The following 14 films with (100) faces were calculated with WC. The program was SIESTA. The table shows their electron affinity, minimum direct gap and ionisation energy. A prior relaxation with PBE provided the crystal structures.

| crystal | crystal structure | film | electron affinity (eV) | minimum direct gap (eV) | ionisation energy (eV) |
|---|---|---|---|---|---|
| HfO2(100) | P4_2/nmc | 14.4 Å | 2.006 | 3.8 | 5.7 |
| Pb3SeS2(100) | Imm2 | 8.6 Å | 3.547 | 1.2 | 4.7 |
| SiGeO4(100) | Cmmm | 6.1 Å | 5.228 | 2.9 | 8.2 |
| ZrO2(100) | P4_2/nmc | 3.6 Å | 2.667 | 3.7 | 6.2 |
| PdSeS(100) | Pca2_1 | 5.8 Å | 4.717 | 0.9 | 5.4 |
| ZrHfO4(100) | P2_1 | 15.3 Å | 3.702 | 3.4 | 7.1 |
| LaClO(100) | P4/nmm | 6.2 Å | 1.451 | 4.0 | 5.3 |
| Sr2TiSnO6(100) | I4/m | 8.5 Å | 3.636 | 2.3 | 6.0 |
| LaAlO3(100) | I4/mcm | 10.8 Å | 2.439 | 3.7 | 6.1 |
| In5As2P3(100) | I-4m2 | 6.4 Å | 4.423 | 1.0 | 5.0 |
| Ga5Sb4As(100) | Imm2 | 6.5 Å | 4.439 | 0.4 | 4.6 |
| AlCuH4(100) | Cmmm | 5.9 Å | 4.130 | 0.8 | 4.8 |
| GaIn2As2N(100) | Imm2 | 5.9 Å | 4.155 | 0.8 | 4.8 |
| Cd3Hg2Te4Se(100) | I-4m2 | 7.0 Å | 3.901 | 1.2 | 5.1 |

At the top of the range lies SiGeO4(100), with an ionisation energy of 8.2 eV. At the bottom lies Ga5Sb4As(100), with 4.6 eV. The minimum direct gap and the ionisation energy tend to rise together. Where the minimum direct gap is larger, the ionisation energy is mostly higher too. LaClO(100) is an exception. Its minimum direct gap is larger than that of SiGeO4(100) (4.0 eV against 2.9 eV). Yet its ionisation energy, 5.3 eV, is lower than that of SiGeO4(100), 8.2 eV.